The density, degree of spin polarisation near the Fermi level, maximum atomic spin moment and lattice parameter a given here for 8 crystals of the CsCl type are calculated values, obtained with r2SCAN in the unnamed plane-wave code.

| crystal | density (g/cm³) | degree of spin polarisation (%) | max. spin moment of an atom (μB) | a (Å) |
|---|---|---|---|---|
| MnPt | 13.8 | 32 | 4.101 | 3.11 |
| VCo | 7.6 | 68 | 1.551 | 2.89 |
| MnZn | 7.1 | 41 | 3.801 | 3.04 |
| DyAl | 6.7 | 92 | 4.836 | 3.60 |
| CoCu | 9.1 | 66 | 1.852 | 2.81 |
| MnAg | 8.1 | 35 | 4.219 | 3.22 |
| CoGe | 9.0 | 32 | 0.997 | 2.90 |
| MnHg | 11.5 | 36 | 4.219 | 3.33 |

In most cases, the density is lower where the degree of spin polarisation near the Fermi level is higher. One departure is seen for CoCu, whose degree of spin polarisation near the Fermi level of 66 % is higher than the 35 % of MnAg, while its density of 9.1 g/cm³ is higher than the 8.1 g/cm³ of MnAg. MnHg and CoGe constitute a further case that runs counter to the tendency. The degree of spin polarisation near the Fermi level is higher for MnHg, at 36 % versus 32 %, whereas the density is higher for MnHg (11.5 g/cm³) than for CoGe (9.0 g/cm³). The density ranges from 6.7 g/cm³ for DyAl to 13.8 g/cm³ for MnPt.